### Calculated density, volume per atom and formation energy of crystals that contain aluminium

Below are the density, volume per atom and formation energy of 13 crystals that contain aluminium. They were calculated, not measured. The method was PBEsol, and the program was VASP. The mean atomic mass depends only on the formula. It is not an output of the calculations.

```
crystal,density (g/cm³),volume per atom (Å³),mean atomic mass (u),formation energy (eV/atom)
AlB5P2N4 (Cm),2.47,11.16,17,-0.557
ScAlO3 (R32),3.96,10.06,24,-3.315
Mg5Al (P2/m),1.93,21.32,25,0.016
YSc2Al3N6 (Amm2),4.51,10.55,29,-1.464
Al6Co (I4/mmm),3.55,14.78,32,-0.177
AlIn3P2O10 (P1),4.99,12.35,37,-2.090
LaYAl2O6 (I-42m),6.02,10.42,38,-3.432
AlCuBrN (R3m),4.67,16.40,46,0.003
AlIn6BN8 (P-42m),6.58,13.22,52,-0.211
AlCu2Sn (P-6m2),6.83,16.58,68,-0.046
YAl2Ru3 (P6/mmm),7.46,16.55,74,-0.338
Al7NiPt2Ru4 (P4mm),9.32,13.26,74,-0.782
La2Al2InSb (Imm2),6.01,26.15,95,-0.578
```

Sorted by volume per atom, the table starts with ScAlO3 at 10.06 Å³. It ends with La2Al2InSb at 26.15 Å³. In most pairs of crystals, the one with the larger volume per atom also has the higher formation energy. La2Al2InSb and Al6Co go against this tendency. La2Al2InSb has the larger volume per atom, 26.15 Å³ against 14.78 Å³. Yet its formation energy is lower, −0.578 eV/atom against −0.177 eV/atom. The tendency also fails for Al7NiPt2Ru4 relative to AlB5P2N4. Here Al7NiPt2Ru4 is the crystal with the larger volume per atom, 13.26 Å³ as opposed to 11.16 Å³. Its formation energy, however, is lower than that of AlB5P2N4, with −0.782 eV/atom as opposed to −0.557 eV/atom.